The table below lists the Fermi velocity and density of states near the Fermi level of 9 crystals that contain carbon, all calculated with PW91 in FLEUR. Before these calculations, the structures had been relaxed with PBEsol.

```
crystal          mean Fermi velocity (×10⁵ m/s)  DOS within 0.2 eV of the Fermi level (states/eV per atom)
Si2GeC (P3m1)                               5.3                                                       0.25
VAlC2 (R-3m)                                5.2                                                       0.25
Ti2CN (R-3m)                                6.0                                                       0.32
TaNbC2 (P4/mmm)                             8.6                                                       0.33
ZrVC2 (P4/mmm)                              4.0                                                       0.47
NbCrC (P3m1)                                3.8                                                       0.48
AlC (P6_3/mmc)                              4.8                                                       0.49
Nb2SiC (R-3m)                               4.8                                                       0.68
TiWC (R3m)                                  2.7                                                       0.69
```

There is a rough inverse trend. A higher Fermi velocity usually comes with a lower density of states near the Fermi level. TaNbC2 and VAlC2 go against this. TaNbC2 has the higher Fermi velocity of the two (8.6 ×10⁵ m/s against 5.2 ×10⁵ m/s), yet its density of states near the Fermi level is higher: 0.33 states/eV per atom against 0.25 states/eV per atom.